This table gathers calculated values of degree of spin polarisation near the Fermi level and density of states near the Fermi level for 17 crystals that contain cobalt. The calculations used PBE and were run in the unnamed plane-wave code.

```
crystal    structure  degree of spin polarisation (%)  DOS within 0.2 eV of the Fermi level (states/eV per atom)
Fe5Co2          Fmmm                               14                                                        0.8
Al2CoRh       P4/mmm                               33                                                        0.3
Al4Co3Ni       Im-3m                               33                                                        0.5
AlCoNi2         R-3m                               46                                                        1.0
Co2SiGe       P4/mmm                               50                                                        0.7
CoNiSn2         Pmm2                               52                                                        0.6
Co4PtGe        P-6m2                               57                                                        1.2
Fe3CoNiPt       Amm2                               59                                                        0.9
Co2Pd          P-3m1                               62                                                        0.9
FeCo2Pd         P4mm                               62                                                        0.9
FeCo2Ni         Pmm2                               63                                                        0.8
Co3Ni2Cu2       I4mm                               64                                                        1.0
Co2PdPt         Pmmm                               70                                                        1.2
Co3Ni2Pd2        R3m                               72                                                        1.3
Co3Ni2Pd2       I4mm                               73                                                        1.3
Eu3CoO4        Pm-3m                               83                                                        1.3
MnCo       CsCl type                               84                                                        0.9
```

Crystals with a higher density of states near the Fermi level tend to have a higher degree of spin polarisation near the Fermi level as well. For AlCoNi2 and FeCo2Ni the pattern is reversed: AlCoNi2 leads in density of states near the Fermi level (1.0 states/eV per atom against 0.8 states/eV per atom), yet its degree of spin polarisation near the Fermi level is lower (46 % against 63 %).